For 12 crystals of space group P-3m1, the mean nearest-neighbour distance and density were calculated with PBEsol using VASP 6.6.1, and the results are given below.

| crystal | mean nearest-neighbour distance (Å) | density (g/cm³) |
|---|---|---|
| ScInCu2O4 | 1.900 | 5.546 |
| GaAu2BiO4 | 2.074 | 10.583 |
| V3WC4 | 2.110 | 8.461 |
| Sr3ZrNb2O9 | 2.182 | 5.675 |
| HfNbN2 | 2.203 | 11.442 |
| ZrHfMoN3 | 2.204 | 10.277 |
| ZrHf2WN4 | 2.240 | 12.579 |
| ZnHgPt2Si4 | 2.498 | 9.066 |
| In2CuAg | 2.663 | 8.264 |
| PtWTe4 | 2.705 | 9.838 |
| Ag2AuCl3 | 2.721 | 7.121 |
| CaPb2P2 | 2.781 | 6.426 |

The density showed no clear dependence on mean nearest-neighbour distance across the table. ZrHf2WN4 had the highest density in the table (12.579 g/cm³), and ScInCu2O4 had the lowest density (5.546 g/cm³).

The calculations did not settle whether every crystal listed can be made. Some are known only on paper.